The table lists the Debye temperature and longitudinal speed of sound of 12 crystals that contain aluminium, calculated with PET-MAD-S 1.6+D3(BJ) in UPET.

```
crystal               elastic Debye temperature (K)  longitudinal speed of sound (km/s)
Al2GaBN4 (I-42m)                             935.01                                10.0
Al2PN (Pmc2_1)                               692.24                                 9.1
ScAl2F9 (P4/mmm)                             654.80                                 8.4
Al3GaP2N2 (Cmc2_1)                           628.71                                 8.2
Al2B3As3P2 (Cm)                              576.32                                 7.2
ZnAlPS (R3m)                                 439.33                                 6.4
Al3InSbAsP2 (Pmm2)                           342.02                                 5.4
AlInAsP (P3m1)                               320.16                                 5.1
Al2In2SbP3 (Amm2)                            314.43                                 5.1
Al3Ga3Sb3AsP2 (P31m)                         320.90                                 5.0
AlInSbAs (P3m1)                              248.35                                 4.3
Al2Ga2InSb5 (Cm)                             240.38                                 4.1
```

Across the table, the Debye temperature ranged from 240.38 K for Al2Ga2InSb5 to 935.01 K for Al2GaBN4. The Debye temperature mostly rose with the longitudinal speed of sound across the table. An exception appeared between Al2In2SbP3 and Al3Ga3Sb3AsP2. The longitudinal speed of sound was 5.1 km/s for Al2In2SbP3 and 5.0 km/s for Al3Ga3Sb3AsP2, but the Debye temperature was 314.43 K and 320.90 K, so the Debye temperature of Al2In2SbP3 was lower. For the 3 entries that contain nitrogen, the mean Debye temperature came to 751.99 K. For the others it came to 384.08 K.

Some of the crystals here exist only on paper, and the calculations did not indicate which of them can be made.